For 9 films with (100) faces that contain oxygen, the maximum atomic spin moment and density of states near the Fermi level were computed with PBEsol using GPAW 26.7.0, and the results are given in the table.

| crystal | crystal structure | film | max. spin moment of an atom (μB) | DOS within 0.2 eV of the Fermi level (states/eV per atom) |
|---|---|---|---|---|
| MgCuO2(100) | Pmn2_1 | 8.3 Å | 0.4 | 0.54 |
| NaNiO2(100) | C2/m | 7.5 Å | 0.7 | 0.34 |
| TiVO4(100) | Cmmm | 9.7 Å | 1.0 | 0.35 |
| VO2(100) | P4_2/mnm | 11.3 Å | 1.2 | 0.46 |
| V5S2O8(100) | – | 11 Å, S at the surface | 1.2 | 0.47 |
| VCuTeO(100) | P4/nmm | 7.2 Å | 1.3 | 0.58 |
| CrO2(100) | P4_2/mnm | 8.8 Å | 2.1 | 0.37 |
| TaCrO4(100) | Cmmm | 9.7 Å | 2.9 | 0.41 |
| NbFeO4(100) | Cmmm | 6.5 Å | 3.5 | 0.49 |

Knowing the density of states near the Fermi level of a crystal in this table gives little indication of its maximum atomic spin moment. Among these crystals, NbFeO4(100) shows the largest maximum atomic spin moment (3.5 μB), while MgCuO2(100) shows the smallest (0.4 μB).